Crystals that contain oxygen, calculated minimum direct gaps

Below are calculated values of the minimum direct gaps for 9 crystals that contain oxygen. The method throughout was r2SCAN, run in VASP. Before these calculations, all structures were relaxed with HSE06+D3. Unlike the other columns, the mean atomic mass is not a computed quantity but follows from the formula.

<table>
<tr><th>crystal</th><th>mean atomic mass (u)</th><th>minimum direct gap (eV)</th></tr>
<tr><td>AsOF (Cc)</td><td>36.6</td><td>4.8</td></tr>
<tr><td>H4CN2O (P-42_1m)</td><td>7.5</td><td>5.7</td></tr>
<tr><td>CO2 (Pbcn)</td><td>14.7</td><td>7.2</td></tr>
<tr><td>CO2 (Pnma)</td><td>14.7</td><td>7.3</td></tr>
<tr><td>CO2 (P4_2/mnm)</td><td>14.7</td><td>7.6</td></tr>
<tr><td>SO2 (Aea2)</td><td>21.4</td><td>3.8</td></tr>
<tr><td>HgO (C2/c)</td><td>108.3</td><td>1.7</td></tr>
<tr><td>HgO (Pnma)</td><td>108.3</td><td>2.0</td></tr>
<tr><td>N2O (Pnma)</td><td>14.7</td><td>6.5</td></tr>
</table>

The minimum direct gap is largest for CO2 (P4_2/mnm) (7.6 eV) and smallest for HgO (C2/c) (1.7 eV). Where the mean atomic mass is higher, the minimum direct gap is mostly smaller, though not in every case. Compare CO2 (Pnma) and H4CN2O. Although CO2 (Pnma) has the higher mean atomic mass (14.7 u, with 7.5 u for H4CN2O), its minimum direct gap is larger, at 7.3 eV against 5.7 eV.